Data on volume per atom and density for crystals of two elements

Calculations with PBE in VASP 6.6.1 gave the volume per atom and density shown here for 10 crystals of two elements. The mean atomic mass follows directly from the formula of each crystal and is not a result of the calculations.

| crystal | structure | volume per atom (Å³) | density (g/cm³) | mean atomic mass (u) |
|---|---|---|---|---|
| In3S2 | P6/mmm | 27.7 | 4.90 | 81.72 |
| ZnS | P6_3mc | 20.2 | 4.00 | 48.72 |
| CaRu7 | P6/mmm | 27.3 | 5.68 | 93.45 |
| TaSn | zinc blende | 31.4 | 7.92 | 149.83 |
| Rb3Pt | Cu3Au type | 40.7 | 4.60 | 112.87 |
| NaF | Pmmn | 12.9 | 2.70 | 20.99 |
| BaOs2 | P6/mmm | 21.2 | 13.51 | 172.60 |
| Ge2F | Fmmm | 15.8 | 5.75 | 54.75 |
| Sc3H | Cmmm | 18.3 | 3.08 | 33.97 |
| Ti3As4 | P-43m | 25.2 | 4.17 | 63.33 |

The table shows a tendency for the mean atomic mass to be higher in crystals whose volume per atom is larger. The tendency does not hold in every case. Compare In3S2 and BaOs2: the former has the larger volume per atom (27.7 Å³ against 21.2 Å³), but its mean atomic mass is lower (81.72 u against 172.60 u). The volume per atom is largest for Rb3Pt (40.7 Å³) and smallest for NaF (12.9 Å³).